## Table of density of states near the Fermi level and outward shift of the neighbours for point defects in crystals that contain niobium

The table lists density of states near the Fermi level and outward shift of the neighbours for 10 point defects in crystals that contain niobium. All values were calculated at the rev-vdW-DF2 level with VASP.

```
crystal      crystal structure                                                       defect  DOS within 0.4 eV of the Fermi level (states/eV per atom)  mean outward shift of neighbours (Å)
NbMo3Se4S4                  Pm                    S vacancy (site 1 of 4), cell of 23 atoms                                                        0.2                                -0.072
NbW3Se6S2                 P3m1                   Se vacancy (site 5 of 6), cell of 35 atoms                                                        0.3                                -0.044
NbMo3Se8                 P-6m2                   Se vacancy (site 4 of 4), cell of 35 atoms                                                        0.3                                 0.007
NbWTe4                   P-6m2                                 Nb vacancy, cell of 23 atoms                                                        0.3                                 0.004
Nb2W2Te3Se5               P3m1  Te-on-Nb antisite (next to 3 Se and 3 Te), cell of 36 atoms                                                        0.4                                 0.281
Nb2Mo2Se7S                P3m1                   Se vacancy (site 4 of 7), cell of 35 atoms                                                        0.4                                 0.163
NbWS4                     Pmma                                  W vacancy, cell of 23 atoms                                                        0.4                                 0.122
NbW3Te8                     Pm                   Te vacancy (site 8 of 8), cell of 23 atoms                                                        0.4                                 0.140
NbSe2                 P6_3/mmc                                 Se vacancy, cell of 23 atoms                                                        0.6                                 0.204
NbWTe2Se2                 P3m1                           Se-on-W antisite, cell of 24 atoms                                                        0.6                                 0.171
```

Of all entries, the Te-on-Nb antisite in Nb2W2Te3Se5 has the largest outward shift of the neighbours, at 0.281 Å, and the S vacancy in NbMo3Se4S4 the smallest, at -0.072 Å. In most cases, the higher the density of states near the Fermi level, the larger the outward shift of the neighbours. The Se-on-W antisite in NbWTe2Se2 and the Te-on-Nb antisite in Nb2W2Te3Se5 do not follow this tendency. The density of states near the Fermi level of the Se-on-W antisite in NbWTe2Se2 is higher (0.6 states/eV per atom vs. 0.4 states/eV per atom), yet its outward shift of the neighbours is smaller than that of the Te-on-Nb antisite in Nb2W2Te3Se5 (0.171 Å vs. 0.281 Å).